Calculated values, PBEsol in Quantum ESPRESSO 7.5: maximum zone-centre phonon frequency without LO shift and lattice parameter a for 13 crystals of space group R-3m that contain chlorine, one row per crystal.

```
crystal    max. phonon at Γ, no LO shift (cm⁻¹)  a (Å)
Ba2CuClO2                                650.92  4.257
Li4NCl                                   617.55  3.612
Na5BrCl4                                 242.07  4.013
Na2HCl                                   650.91  3.724
CsLaCl4                                  243.43  5.029
Li4PCl                                   480.77  4.183
Ba2NCl                                   360.82  4.060
Li5NCl2                                  656.43  3.605
In2BrCl                                  120.64  4.524
Na2ClF                                   248.90  3.628
Tl2BrCl                                  126.53  4.555
K5ICl4                                   190.16  4.498
Ba2PCl                                   222.92  4.593
```

Crystals with a higher maximum zone-centre phonon frequency without LO shift mostly have a smaller lattice parameter a, though not in every case. Ba2CuClO2 and Na2ClF do not fit the trend: maximum zone-centre phonon frequency without LO shift 650.92 cm⁻¹ against 248.90 cm⁻¹, yet lattice parameter a 4.257 Å against 3.628 Å, so the lattice parameter a of Ba2CuClO2 is larger. There is one more case of this kind. Although the maximum zone-centre phonon frequency without LO shift of CsLaCl4 (243.43 cm⁻¹) is higher than that of In2BrCl (120.64 cm⁻¹), the lattice parameter a of CsLaCl4 is larger, 5.029 Å compared with 4.524 Å for In2BrCl.